## Mean nearest-neighbour distance, density and minimum direct gap of crystals of two elements

For 13 crystals of two elements, the table gives the mean nearest-neighbour distance, density and minimum direct gap as calculated with WC in GPAW.

| crystal | structure | mean nearest-neighbour distance (Å) | density (g/cm³) | minimum direct gap (eV) |
|---|---|---|---|---|
| CO2 | P4_12_12 | 1.3715 | 3.23 | 6.8 |
| TiO2 | P4_2/nmc | 1.8926 | 4.57 | 2.5 |
| AlN | zinc blende | 1.8987 | 3.23 | 4.1 |
| LiH | rock salt | 2.0096 | 0.81 | 2.8 |
| AlN | rock salt | 2.0274 | 4.08 | 5.6 |
| SnO2 | P4_2/mnm | 2.0615 | 6.89 | 1.0 |
| SnC | P3m1 | 2.1759 | 6.83 | 0.8 |
| CeO2 | fluorite | 2.3424 | 7.22 | 2.0 |
| CaO | rock salt | 2.3883 | 3.42 | 4.0 |
| GaAs | zinc blende | 2.4634 | 5.22 | 0.3 |
| CdCl2 | rutile | 2.5919 | 4.08 | 2.5 |
| TlF | CsCl type | 2.8662 | 10.23 | 1.5 |
| CaI2 | rutile | 3.0930 | 3.94 | 3.2 |

Of all crystals in the table, CO2 has the largest minimum direct gap (6.8 eV) and GaAs the smallest (0.3 eV). In most cases, a higher density goes together with a smaller minimum direct gap. Compare AlN (rock salt) with LiH: AlN (rock salt) has the higher density, 4.08 g/cm³ against 0.81 g/cm³, while its minimum direct gap of 5.6 eV is larger than the 2.8 eV of LiH.